A computational survey of lattice parameter a and band gap in crystals of space group I-4m2 that contain sulfur

Using Quantum ESPRESSO 7.5 at the PBE level, I obtained the lattice parameter a and band gap for 11 crystals of space group I-4m2 that contain sulfur, as tabulated below.

<table>
<tr><th>crystal</th><th>a (Å)</th><th>band gap (eV)</th></tr>
<tr><td>Hg5Se3S2</td><td>4.36</td><td>0.000</td></tr>
<tr><td>GeBiSbS4</td><td>5.57</td><td>0.000</td></tr>
<tr><td>GaGeBiS4</td><td>5.47</td><td>0.000</td></tr>
<tr><td>GeSb2S4</td><td>5.50</td><td>0.000</td></tr>
<tr><td>TiSnS4</td><td>4.93</td><td>0.468</td></tr>
<tr><td>Zn5TeS4</td><td>3.96</td><td>0.931</td></tr>
<tr><td>MnS</td><td>3.92</td><td>1.166</td></tr>
<tr><td>ZnCd2S3</td><td>4.05</td><td>1.212</td></tr>
<tr><td>Zn4CdS5</td><td>3.90</td><td>1.679</td></tr>
<tr><td>Zn4BeS5</td><td>3.75</td><td>2.410</td></tr>
<tr><td>Mg5Se3S2</td><td>4.16</td><td>2.701</td></tr>
</table>

Across the table, the band gap and the lattice parameter a broadly move in opposite directions. An exception: Mg5Se3S2 has a larger band gap than MnS (2.701 eV against 1.166 eV), yet its lattice parameter a of 4.16 Å is larger than the 3.92 Å of MnS. GeBiSbS4 shows the largest lattice parameter a in the table, 5.57 Å, while Zn4BeS5 shows the smallest, 3.75 Å.